# Elemental crystals: mean nearest-neighbour distance and minimum optical phonon frequency

SIESTA was used with PBEsol for all entries. The table holds mean nearest-neighbour distance and minimum optical phonon frequency. It covers 8 elemental crystals.

\begin{tabular}{lrrr}
\hline
crystal & structure & mean nearest-neighbour distance (Å) & min. optical phonon at Γ (cm⁻¹) \\
\hline
Au & R-3m & 2.88 & 35.89 \\
Zr & P6/mmm & 2.95 & 68.13 \\
Ge & I4\_1/amd & 2.68 & 80.17 \\
Zn & hcp & 2.62 & 104.92 \\
Cu & hcp & 2.51 & 113.41 \\
Si & R-3 & 2.37 & 116.28 \\
Si & Ia-3 & 2.35 & 148.46 \\
Ni & hcp & 2.45 & 165.32 \\
\hline
\end{tabular}

Among these crystals, Ni has the highest minimum optical phonon frequency. Au has the lowest one. There is an inverse trend here. Where the minimum optical phonon frequency is higher, the mean nearest-neighbour distance is mostly smaller. Zr and Au break this trend. Zr has the higher minimum optical phonon frequency of the two, 68.13 cm⁻¹ against 35.89 cm⁻¹. Yet its mean nearest-neighbour distance is larger: 2.95 Å against 2.88 Å.